**Fermi velocity, mean nearest-neighbour distance and lattice parameter c of crystals of the NiAs type**

Here we give calculated Fermi velocity, mean nearest-neighbour distance and lattice parameter c for 6 crystals of the NiAs type. All values come from r2SCAN runs in the unnamed plane-wave code.

```json
[
  {"crystal": "VP", "mean Fermi velocity (×10⁵ m/s)": 2.384, "mean nearest-neighbour distance (Å)": 2.387, "c (Å)": 6.1866},
  {"crystal": "TiSe", "mean Fermi velocity (×10⁵ m/s)": 2.482, "mean nearest-neighbour distance (Å)": 2.600, "c (Å)": 6.7425},
  {"crystal": "RhTe", "mean Fermi velocity (×10⁵ m/s)": 5.586, "mean nearest-neighbour distance (Å)": 2.726, "c (Å)": 5.6873},
  {"crystal": "ZrAs", "mean Fermi velocity (×10⁵ m/s)": 4.644, "mean nearest-neighbour distance (Å)": 2.758, "c (Å)": 6.5816},
  {"crystal": "ZnTe", "mean Fermi velocity (×10⁵ m/s)": 5.019, "mean nearest-neighbour distance (Å)": 2.873, "c (Å)": 6.6597},
  {"crystal": "GaSn", "mean Fermi velocity (×10⁵ m/s)": 11.367, "mean nearest-neighbour distance (Å)": 2.906, "c (Å)": 5.8665}
]
```

The largest mean nearest-neighbour distance in the table belongs to GaSn (2.906 Å), the smallest to VP (2.387 Å). Crystals with a higher Fermi velocity tend to have a larger mean nearest-neighbour distance as well. Compare RhTe and ZrAs: RhTe has the higher Fermi velocity, 5.586 ×10⁵ m/s against 4.644 ×10⁵ m/s, yet its mean nearest-neighbour distance of 2.726 Å is smaller than the 2.758 Å found for ZrAs.